Below are 17 point defects in crystals that contain niobium with their defect formation energy and maximum shift of a host atom. All values were calculated in the unnamed plane-wave code at the r2SCAN+D3(BJ) level.

| crystal | crystal structure | defect | defect formation energy (eV) | max. shift of a host atom (Å) |
|---|---|---|---|---|
| K3NbO8 | I-42m | O vacancy (5-fold site), cell of 23 atoms | -0.1 | 0.618 |
| Ta3NbSeS7 | P3m1 | S vacancy (site 7 of 7), cell of 35 atoms | 2.5 | 0.554 |
| NbW2MoS8 | Pmm2 | Nb-on-S antisite (next to 2 Mo and 1 W), cell of 24 atoms | 2.9 | 0.239 |
| Nb3Ag | P2/m | Ag vacancy, cell of 31 atoms | 2.5 | 0.191 |
| Nb2Se3S | P3m1 | B interstitial, cell of 25 atoms | 0.4 | 0.159 |
| TiNb2PtS8 | P3m1 | Pt-on-S antisite (site 2 of 8), cell of 36 atoms | 2.4 | 0.144 |
| NbWMo2S8 | Imm2 | S vacancy (site 4 of 4), cell of 23 atoms | 3.4 | 0.138 |
| Nb10Si6C | P-31m | Nb vacancy (site 2 of 3), cell of 33 atoms | 2.1 | 0.125 |
| Nb2WCN2 | P3m1 | Nb vacancy (next to 3 C and 3 N), cell of 23 atoms | 4.6 | 0.124 |
| Zr2HfNbTe8 | C2/m | Te-on-Zr antisite, cell of 24 atoms | 4.2 | 0.107 |
| NbReMoS6 | – | S vacancy (next to 2 Mo and 1 Nb), sheet, cell of 26 atoms | 3.1 | 0.075 |
| Nb2SeS3 | P3m1 | S-on-Se antisite (site 1 of 2), cell of 36 atoms | -0.5 | 0.041 |
| NbMoS4 | P-6m2 | Nb-on-Mo antisite, −1.2% biaxial strain in the (0001) plane, cell of 24 atoms | -0.5 | 0.031 |
| NbCuPd6 | P4/mmm | Pd-on-Cu antisite, cell of 32 atoms | 0.2 | 0.028 |
| HfNb2SnS8 | P3m1 | S vacancy (site 2 of 8), cell of 47 atoms | 4.4 | 0.026 |
| TaNb3VN5 | P3m1 | N vacancy (site 4 of 5), cell of 39 atoms | 5.0 | 0.023 |
| TiNbAl2Ru4 | R-3m | Ru-on-Ti antisite, cell of 32 atoms | 2.7 | 0.020 |

Sorting by maximum shift of a host atom does not put the defect formation energy in any recognisable order.